The table lists the formation energy and net spin moment per atom of 12 crystals that contain iron, calculated with PBE in VASP 6.6.1.

```
crystal               formation energy (eV/atom)  net moment per atom (μB)
ScZr4In5Fe5 (R3m)                           0.12                       0.1
Cr6FeNi (Pm-3)                              0.07                       0.3
Fe3AuC2 (P6/mmm)                            0.33                       0.2
MnFe6 (C2/m)                                0.03                       2.0
CrGa2Fe (P4/mmm)                            0.00                       0.0
CaAl3Ga6Fe2 (P6/mmm)                       -0.27                       0.0
TaNb2FeC2 (P6_3/mmc)                       -0.29                       0.0
Li2FeRh2C2 (Pbam)                           0.07                       0.0
CaMg2GaFe2 (P2_1/m)                         0.08                       0.0
Mn3Fe9Co4 (Pmmm)                            0.03                       2.0
Li6FeCl8 (Fm-3m)                           -1.61                       0.3
LiFePO4 (I-4)                              -1.93                       0.6
```

The formation energy does not follow the net spin moment per atom in any clear way.